Density and volume per atom for a set of crystals of space group Cm that contain nitrogen

The table lists 11 crystals of space group Cm that contain nitrogen together with their density and volume per atom, calculated with PET-OMAD-S in UPET. No calculation enters the mean atomic mass, which is given by the formula of each crystal.

| crystal | mean atomic mass (u) | density (g/cm³) | volume per atom (Å³) |
|---|---|---|---|
| AlSbN2 | 44.2 | 4.891 | 15.0 |
| Al2GaIn3N6 | 46.0 | 5.838 | 13.1 |
| CuAg2C3S3N3 | 37.8 | 3.177 | 19.8 |
| MgAl4SnN6 | 27.9 | 4.028 | 11.5 |
| AlGaIn2N4 | 47.8 | 6.057 | 13.1 |
| YSc3InN5 | 40.9 | 5.629 | 12.1 |
| MgSiGeSnN4 | 37.5 | 4.942 | 12.6 |
| AlGa4InN6 | 42.1 | 5.885 | 11.9 |
| Al2InN3 | 35.1 | 4.873 | 12.0 |
| Ti3N2O3 | 27.5 | 4.057 | 11.2 |
| Al2In3BN6 | 41.1 | 5.697 | 12.0 |

The highest density in the table belongs to AlGaIn2N4, with 6.057 g/cm³, and the lowest to CuAg2C3S3N3, with 3.177 g/cm³. A higher mean atomic mass goes, as a rule, with a higher density. Of AlSbN2 and YSc3InN5, it is AlSbN2 that has the higher mean atomic mass (44.2 u, against 40.9 u for YSc3InN5). Its density, however, is lower: 4.891 g/cm³ against 5.629 g/cm³. The lower density of AlSbN2 follows from the space its atoms take up. Its volume per atom is 15.0 Å³, against 12.1 Å³ for YSc3InN5, and this outweighs the greater mean atomic mass of AlSbN2. For CuAg2C3S3N3 and MgSiGeSnN4, nearly equal values of mean atomic mass (37.8 u, 37.5 u) are accompanied by clearly different values of density (3.177 g/cm³, 4.942 g/cm³).